### Lattice parameter a, elastic constant C33, elastic constant C11 and Young's modulus for a set of crystals with the wurtzite structure

Shown below are 14 crystals with the wurtzite structure with their lattice parameter a, elastic constant C33, elastic constant C11 and Young's modulus. All values were calculated with SevenNet-0 using SevenNet.

| crystal | a (Å) | C33 (GPa) | C11 (GPa) | Young's modulus (GPa) |
|---|---|---|---|---|
| AlSb | 4.401 | 79.92 | 74 | 47 |
| GeSn | 4.397 | 58.01 | 57 | 33 |
| ZnTe | 4.370 | 72.20 | 64 | 41 |
| MgSe | 4.248 | 75.32 | 77 | 52 |
| InP | 4.213 | 87.40 | 102 | 76 |
| CdS | 4.205 | 83.53 | 70 | 37 |
| ZnSe | 4.053 | 104.16 | 89 | 60 |
| MgS | 4.041 | 76.87 | 84 | 56 |
| AlP | 3.890 | 149.72 | 129 | 85 |
| CdO | 3.665 | 108.96 | 116 | 51 |
| InN | 3.577 | 186.15 | 187 | 126 |
| MgO | 3.305 | 129.18 | 179 | 115 |
| ZnO | 3.289 | 208.54 | 186 | 105 |
| BeO | 2.713 | 415.68 | 404 | 338 |

On the whole, the elastic constant C11 and the elastic constant C33 rise together: where the elastic constant C11 is higher, the elastic constant C33 is mostly higher too. MgSe and CdS go against this tendency. The elastic constant C11 of MgSe is higher (77 GPa against 70 GPa), while its elastic constant C33 is lower: 75.32 GPa against 83.53 GPa.